Density of states near the Fermi level and longitudinal speed of sound of crystals that contain hafnium

For 8 crystals that contain hafnium, the density of states near the Fermi level and longitudinal speed of sound were calculated with PBE using SIESTA, and the results are given below.

| crystal | structure | DOS within 0.2 eV of the Fermi level (states/eV per atom) | longitudinal speed of sound (km/s) |
|---|---|---|---|
| HfTiC2 | P4/mmm | 0.1 | 7.28 |
| HfTiN2 | P4/mmm | 0.4 | 7.06 |
| HfC | rock salt | 0.1 | 6.23 |
| Hf4CN3 | Pm-3m | 0.3 | 6.13 |
| HfCuN2 | P3m1 | 0.9 | 5.38 |
| HfRh3 | Cu3Au type | 0.9 | 5.31 |
| HfPt | CsCl type | 0.8 | 3.71 |
| LaZrHf2 | Pmm2 | 1.2 | 3.42 |

Averaged over the 3 crystals that contain carbon, the density of states near the Fermi level was 0.2 states/eV per atom. For the remaining crystals the mean was 0.8 states/eV per atom. Density of states near the Fermi level and longitudinal speed of sound tended to move in opposite directions: where the density of states near the Fermi level was higher, the longitudinal speed of sound was mostly lower. HfCuN2 was an exception when compared with HfPt. Its density of states near the Fermi level was higher, 0.9 states/eV per atom against 0.8 states/eV per atom, and yet its longitudinal speed of sound was higher, 5.38 km/s against 3.71 km/s.